The table below lists the minimum optical phonon frequency, maximum zone-centre phonon frequency without LO shift and volume per atom of 13 crystals that contain barium, which I calculated with PBE in VASP.

<table>
<tr><th>crystal</th><th>min. optical phonon at Γ (cm⁻¹)</th><th>max. phonon at Γ, no LO shift (cm⁻¹)</th><th>volume per atom (Å³)</th></tr>
<tr><td>Ba2Mn2BiSb3 (I4mm)</td><td>-50.0</td><td>195</td><td>31.28</td></tr>
<tr><td>BaLiBi (P-62m)</td><td>41.2</td><td>234</td><td>34.37</td></tr>
<tr><td>BaBrF (P4/nmm)</td><td>69.9</td><td>250</td><td>26.05</td></tr>
<tr><td>BaCaSO (R3m)</td><td>84.5</td><td>313</td><td>22.88</td></tr>
<tr><td>BaSeS (Cc)</td><td>52.2</td><td>329</td><td>32.43</td></tr>
<tr><td>BaGeO3 (cubic perovskite)</td><td>150.7</td><td>405</td><td>12.63</td></tr>
<tr><td>BaO (NiAs type)</td><td>74.5</td><td>412</td><td>20.89</td></tr>
<tr><td>BaZn2B2 (I4/mmm)</td><td>94.5</td><td>422</td><td>17.36</td></tr>
<tr><td>BaS2 (I4/mmm)</td><td>83.1</td><td>476</td><td>30.65</td></tr>
<tr><td>Ba2ZrNbO6 (Fm-3m)</td><td>102.2</td><td>720</td><td>14.53</td></tr>
<tr><td>BaMoGeO6 (P312)</td><td>-55.5</td><td>735</td><td>15.03</td></tr>
<tr><td>BaHf2SnO6 (P4/mmm)</td><td>-125.9</td><td>741</td><td>14.51</td></tr>
<tr><td>Ba2TaBiO6 (Fm-3m)</td><td>-135.6</td><td>777</td><td>16.40</td></tr>
</table>

There was a general tendency for a higher maximum zone-centre phonon frequency without LO shift to go with a smaller volume per atom. Ba2TaBiO6 and BaGeO3 did not fit this. The maximum zone-centre phonon frequency without LO shift of Ba2TaBiO6 was higher (777 cm⁻¹ against 405 cm⁻¹), but its volume per atom was larger, 16.40 Å³ against 12.63 Å³. Any phonon frequency listed as negative was really an imaginary frequency, and that told us the structure was not stable in this form.